For 13 crystals of two elements, the densities were calculated with PET-OMAD-S in UPET 0.3.1, and the results are collected in the table. The mean atomic mass requires no calculation beyond the formula, so it is not a computed result.

| crystal | structure | density (g/cm³) | mean atomic mass (u) |
|---|---|---|---|
| MgAl | R-3m | 2.250 | 26 |
| Al5Cd | P2/m | 3.973 | 41 |
| Si2Sn | Cm | 3.975 | 58 |
| SiSe2 | C2 | 3.375 | 62 |
| GaCu | CsCl type | 8.253 | 67 |
| CuSe | P6_3/mmc | 6.109 | 71 |
| Mo3P | I-42m | 9.289 | 80 |
| NbIn | CsCl type | 9.011 | 104 |
| TaSi | I-4m2 | 10.551 | 105 |
| SrIn3 | P6_3/mmc | 6.522 | 108 |
| AgI | rock salt | 7.269 | 117 |
| Ta2Ni | antifluorite | 13.670 | 140 |
| InBi | Pmmn | 9.296 | 162 |

- The density ranges from 2.250 g/cm³ for MgAl to 13.670 g/cm³ for Ta2Ni.
- As a rule, the crystals with the higher density are also those whose mean atomic mass is higher.
- The trend does not hold everywhere. Compared with SrIn3, Mo3P has a higher density (9.289 g/cm³ against 6.522 g/cm³), but its mean atomic mass is lower (80 u against 108 u).
- The lower density of SrIn3 comes from the room its atoms occupy. Its volume per atom is 27.501 Å³, compared with 14.248 Å³ for Mo3P, and this more than offsets the heavier atoms, because density is mean atomic mass over volume per atom.
- For Mo3P the density is 9.289 g/cm³ and for InBi it is 9.296 g/cm³, almost the same. Their mean atomic mass, at 80 u and 162 u, is clearly different.